Calculated electron affinity, band gap and ionisation energy of films with (11-20) faces

Below are electron affinity, band gap and ionisation energy of 12 films with (11-20) faces, all computed with PBEsol using SIESTA. These calculations use structures relaxed with LDA.

```
crystal              crystal structure                    film  electron affinity (eV)  band gap (eV)  ionisation energy (eV)
BaCa2Sb2(11-20)                  P-3m1                   7.6 Å                   2.392          0.954                    3.35
Y2Ga5In3N10(11-20)                   –   8 Å, Y at the surface                   2.101          1.376                    3.48
SiGe2C(11-20)                      R3m                   3.5 Å                   4.049          0.722                    4.77
CdPbTe2(11-20)                    R-3m                   4.4 Å                   3.798          1.049                    4.85
GaAuTe2(11-20)                    P3m1                   8.8 Å                   4.060          0.875                    4.94
In3AsP2(11-20)                    P3m1                   6.2 Å                   4.608          0.451                    5.06
GaInN2(11-20)                        –  8 Å, In at the surface                   4.404          0.867                    5.27
Al2Ga5In3N10(11-20)                  –  8 Å, Al at the surface                   4.280          1.167                    5.45
GaP(11-20)                    wurtzite                   7.6 Å                   3.757          1.712                    5.47
Zn5TeSe4(11-20)                    R3m                   8.0 Å                   3.439          2.159                    5.60
ScInO3(11-20)                      R-3                  10.7 Å                   4.030          2.380                    6.41
LiNbO3(11-20)                      R3c                   7.6 Å                   4.386          2.622                    7.01
```

The ionisation energy spans from 3.35 eV for BaCa2Sb2(11-20) to 7.01 eV for LiNbO3(11-20). Crystals whose ionisation energy is higher tend to have a larger band gap as well. One case against the tendency is GaInN2(11-20) versus Y2Ga5In3N10(11-20): ionisation energy 5.27 eV against 3.48 eV, but band gap 0.867 eV against 1.376 eV, so the band gap of GaInN2(11-20) is smaller.